For 7 films with (110) faces, the work function, surface energy and mean nearest-neighbour distance were calculated with r2SCAN using the unnamed plane-wave code, and the results are collected in the following table.

\begin{tabular}{lrrrrr}
\hline
crystal & crystal structure & film & work function (eV) & surface energy (J/m²) & mean nearest-neighbour distance (Å) \\
\hline
TaNbN2(110) & Cmc2\_1 & 8.2 Å & 3.0 & 3.1 & 2.1153 \\
Ru2Mo(110) & C2/m & 5.2 Å & 4.5 & 3.1 & 2.4564 \\
HfTiNi2Sn2(110) & Pmn2\_1 & 7.6 Å & 4.0 & 2.2 & 2.5025 \\
W4Mo3(110) & I4/mmm & 11.1 Å & 4.7 & 3.4 & 2.6714 \\
Mo(110) & bcc & 19.9 Å & 4.6 & 3.0 & 2.6915 \\
InAs(110) & rock salt & 8.0 Å & 4.9 & 0.5 & 2.7116 \\
In(110) & bcc & 15.8 Å & 4.0 & 0.4 & 3.2177 \\
\hline
\end{tabular}

Among all entries, the largest mean nearest-neighbour distance is found for In(110) and the smallest mean nearest-neighbour distance for TaNbN2(110), with values of 3.2177 Å and 2.1153 Å respectively. In these crystals, a larger mean nearest-neighbour distance generally goes along with a lower surface energy. The trend does not hold for every pair. For W4Mo3(110) the mean nearest-neighbour distance is 2.6714 Å, larger than the 2.1153 Å of TaNbN2(110), but the surface energy of W4Mo3(110) is 3.4 J/m², which is higher than the 3.1 J/m² found for TaNbN2(110).